Below are 10 sheets that contain tin with their mean nearest-neighbour distance and band gap, as calculated using GPAW with PBEsol.

| crystal | mean nearest-neighbour distance (Å) | band gap (eV) |
|---|---|---|
| Ge2Sn2Te3SeS4 | 2.5814 | 0.00 |
| ZrHfSnSe2S4 | 2.5419 | 0.69 |
| CuSn3O4 | 2.0416 | 0.00 |
| ZrHfSn2Se8 | 2.6745 | 0.00 |
| PtSnTeSe2S | 2.5102 | 0.90 |
| Zr2Sn2TeSe3S4 | 2.5916 | 0.00 |
| ZrSn3S8 | 2.5552 | 0.68 |
| ZrSnTeSeS2 | 2.6090 | 0.00 |
| Sn3Te3SeS2 | 2.7052 | 0.20 |
| PbSnS2 | 2.5936 | 1.31 |

No clear relation between mean nearest-neighbour distance and band gap shows up in this table. With a mean nearest-neighbour distance of 2.5814 Å for Ge2Sn2Te3SeS4 and 2.5936 Å for PbSnS2, the two are close in mean nearest-neighbour distance. Their band gaps, 0.00 eV and 1.31 eV, are not.